For each of 6 chlorine-doped crystals that contain germanium, we calculated the substitution energy and change in volume per atom with r2SCAN, using the unnamed plane-wave code.

```
crystal	crystal structure	defect	substitution energy (eV)	change in volume (%)
GeSnSb2Te5	Cm	Cl-doped, cell of 36 atoms	-1.0	0.3
Cu2GeSe3	Imm2	Cl-doped, cell of 30 atoms	0.1	0.6
Ga13Ge2	R-3m	Cl-doped, cell of 30 atoms	-1.2	0.6
ZnAg2GeSe4	I-4	Cl-doped, cell of 32 atoms	0.1	0.9
CdGeP2	I-42d	Cl-doped, cell of 32 atoms	0.2	1.8
Cu2GeS3	Imm2	Cl-doped, cell of 30 atoms	0.5	2.0
```

Crystals with a larger change in volume per atom tend to have a higher substitution energy as well, though not without exceptions. The rule does not hold for every pair. Although Cl-doped Ga13Ge2 has the larger change in volume per atom (0.6 %, compared with 0.3 % for Cl-doped GeSnSb2Te5), its substitution energy of -1.2 eV is lower than the -1.0 eV of Cl-doped GeSnSb2Te5. At the two ends of the substitution energy range stand Cl-doped Cu2GeS3, at the top with 0.5 eV, and Cl-doped Ga13Ge2, at the bottom with -1.2 eV. The defects are neutral, and their energies are for atoms exchanged with the pure elements.